The mean nearest-neighbour distance, longitudinal speed of sound and minimum optical phonon frequency of 11 crystals that contain sodium were computed with UPET, using PET-OMAD-S, and are shown in the following table.

| crystal | mean nearest-neighbour distance (Å) | longitudinal speed of sound (km/s) | min. optical phonon at Γ (cm⁻¹) |
|---|---|---|---|
| NaC8 (Fddd) | 1.57 | 10.9 | 58.63 |
| Na2ZrMoO6 (R3) | 2.02 | 6.4 | 89.31 |
| NaCoO2 (R-3m) | 2.02 | 7.2 | 195.79 |
| NaScO2 (R-3m) | 2.20 | 7.5 | 162.93 |
| Na3PSe4 (I-43m) | 2.50 | 3.0 | 59.02 |
| Na2PtS2 (Immm) | 2.60 | 3.3 | 85.44 |
| NaGaSi (P4/nmm) | 2.75 | 4.2 | 88.53 |
| Na2InAgP2 (P-4m2) | 2.76 | 3.9 | 51.99 |
| NaLiHgTe2 (P-4m2) | 2.90 | 2.9 | 34.64 |
| Na2Se (antifluorite) | 2.94 | 4.0 | 154.62 |
| BaNa2 (P6_3/mmc) | 3.77 | 1.9 | 21.75 |

If one sorts the crystals by mean nearest-neighbour distance, the longitudinal speed of sound mostly moves the other way: a larger mean nearest-neighbour distance tends to come with a lower longitudinal speed of sound. The tendency does not hold for Na2Se and Na3PSe4. With 2.94 Å against 2.50 Å, Na2Se has the larger mean nearest-neighbour distance, but with 4.0 km/s against 3.0 km/s, its longitudinal speed of sound is higher. The mean longitudinal speed of sound is 7.0 km/s for the 3 crystals that contain oxygen and 4.3 km/s for all others. The highest longitudinal speed of sound in the table belongs to NaC8, at 10.9 km/s. The lowest belongs to BaNa2, at 1.9 km/s.